# Calculated band gap and surface energy of films with (10-10) faces that contain cadmium

These are calculated values, not measured ones: band gap and surface energy for 9 films with (10-10) faces that contain cadmium, computed with PBEsol using Quantum ESPRESSO.

```
crystal            crystal structure    film  band gap (eV)  surface energy (J/m²)
CdPbSe2(10-10)                P6_3mc  11.0 Å          1.233                    0.2
MgZnCdTe3(10-10)              P6_3mc   3.9 Å          2.016                    0.3
CdSe(10-10)                 wurtzite  11.2 Å          1.109                    0.3
CdHgS2(10-10)                 P6_3mc   7.2 Å          0.765                    0.3
MgZn3Cd2S6(10-10)               P31m  11.7 Å          2.227                    0.4
CdPbS2(10-10)                   R-3m   3.5 Å          0.622                    0.5
AlCd(10-10)                     R-3m   3.4 Å          0.000                    0.7
CdNiSn2(10-10)                 P-3m1   7.3 Å          0.000                    0.9
ZrCdN2(10-10)                   R-3m   5.7 Å          0.000                    1.9
```

The band gap and the surface energy tend to move in opposite directions in this table. MgZn3Cd2S6(10-10) has a larger band gap than CdPbSe2(10-10) (2.227 eV vs. 1.233 eV), yet the surface energy of MgZn3Cd2S6(10-10) is higher: 0.4 J/m² vs. 0.2 J/m². The extremes of the surface energy are ZrCdN2(10-10) at 1.9 J/m² and CdPbSe2(10-10) at 0.2 J/m².